# Crystals of space group I4/mmm: density, shear modulus and elastic constant C13

The table lists the density, shear modulus and elastic constant C13 of 15 crystals of space group I4/mmm, all calculated with MACE-MPA-0 in MACE.

| crystal | density (g/cm³) | shear modulus (GPa) | C13 (GPa) |
|---|---|---|---|
| Ca5S4O | 2.63 | 39.47 | 23 |
| NaAgS | 3.20 | 6.41 | 13 |
| Na2PtH4 | 4.32 | 18.30 | 16 |
| TiMn4Al8 | 4.36 | 71.70 | 44 |
| CsV2P2 | 4.40 | 26.20 | 38 |
| Sr8Sb4H2O | 4.60 | 27.09 | 16 |
| Ca3Ru2O7 | 4.77 | 45.99 | 128 |
| Sr2TiO4 | 4.86 | 69.58 | 77 |
| V7Fe | 6.62 | 65.40 | 163 |
| Ba2PdPbO4 | 7.45 | 32.73 | 39 |
| V2WC3 | 9.32 | 152.11 | 174 |
| HfGa2Co2 | 9.87 | 39.98 | 154 |
| HoIr2Sn2 | 12.32 | 35.01 | 120 |
| Ta3Cu4 | 12.85 | 47.13 | 137 |
| HfTa2C3 | 13.79 | 231.01 | 156 |

The highest elastic constant C13 in the table belongs to V2WC3 (174 GPa), the lowest to NaAgS (13 GPa). In general, a higher elastic constant C13 goes with a higher shear modulus in this table. With an elastic constant C13 of 154 GPa, HfGa2Co2 exceeds TiMn4Al8 (44 GPa) in this respect, yet the shear modulus of HfGa2Co2, 39.98 GPa, is lower than that of TiMn4Al8, 71.70 GPa. Although the elastic constant C13 of HfGa2Co2 (154 GPa) is close to that of HfTa2C3 (156 GPa), the shear moduli are clearly apart, 39.98 GPa and 231.01 GPa.